**Calculated values of density and lattice parameter a: crystals of space group Fmm2 that contain selenium**

The following values of density and lattice parameter a for 8 crystals of space group Fmm2 that contain selenium are calculated, not measured. The calculations used PET-OMat-S+D3(BJ) as implemented in UPET. Mean atomic masses are taken from the chemical formula rather than from the calculations.

| crystal | density (g/cm³) | a (Å) | mean atomic mass (u) |
|---|---|---|---|
| Zn2Cd2SeS3 | 4.80 | 7.9660 | 66.3 |
| Mg2Hg2Se3S | 5.60 | 8.5186 | 89.8 |
| MgZn3Se2S2 | 4.22 | 7.8763 | 55.3 |
| Zn2Cd2Se3S | 5.26 | 8.1652 | 78.1 |
| Mg3ZnSe2S2 | 3.22 | 8.0562 | 45.0 |
| Cu2WSe2S2 | 5.91 | 7.5842 | 76.1 |
| Zn4BeCdHg2Te4Se4 | 6.25 | 8.4779 | 100.7 |
| Mg2Hg2SeS3 | 5.22 | 8.3186 | 78.1 |

There is a broad tendency for the lattice parameter a and the mean atomic mass to rise together, with some exceptions. Mg3ZnSe2S2 does not follow this pattern: its lattice parameter a is larger than that of Cu2WSe2S2 (8.0562 Å against 7.5842 Å), yet its mean atomic mass is lower (45.0 u against 76.1 u).